The electron affinity, band gap and ionisation energy given below were computed for 10 films with (100) faces that contain oxygen at the HSEsol level, with the unnamed code used for all runs. Prior to these calculations, the geometries were relaxed using another method, PBEsol.

| crystal | crystal structure | film | electron affinity (eV) | band gap (eV) | ionisation energy (eV) |
|---|---|---|---|---|---|
| BaScIO2(100) | Cmcm | 9.1 Å | 3.780 | 1.49 | 5.3 |
| Hf2Ti2TeO7(100) | – | 12 Å, Te at the surface | 4.204 | 1.24 | 5.4 |
| MgZn3O4(100) | – | 11 Å, Mg at the surface | 3.414 | 2.97 | 6.4 |
| Hf2Ti2SeO7(100) | – | 12 Å, Se at the surface | 4.272 | 2.26 | 6.5 |
| Ba2SnPbO6(100) | – | 9 Å, O at the surface | 5.252 | 1.70 | 7.0 |
| Ba6Sn3Pb3S4O14(100) | – | 9 Å, S at the surface | 6.283 | 1.00 | 7.3 |
| SiGeN2O(100) | P2_1 | 14.4 Å | 3.258 | 4.48 | 7.7 |
| HfTiO4(100) | – | 12 Å, O at the surface | 3.147 | 5.20 | 8.3 |
| HgSO4(100) | Pmn2_1 | 6.6 Å | 5.255 | 3.40 | 8.7 |
| TiO2(100) | P2_1/c | 4.7 Å | 4.918 | 3.87 | 8.8 |

The largest band gap in the table is found for HfTiO4(100) (5.20 eV), and the smallest band gap for Ba6Sn3Pb3S4O14(100) (1.00 eV). Where a crystal has a larger band gap than another, its ionisation energy is in most cases higher as well. A counterexample is given by MgZn3O4(100) and Ba6Sn3Pb3S4O14(100). Although MgZn3O4(100) has the larger band gap (2.97 eV against 1.00 eV), a lower ionisation energy is obtained for it (6.4 eV against 7.3 eV). The mean band gap is 1.40 eV for the 3 crystals that contain barium and 3.35 eV for all others in the table.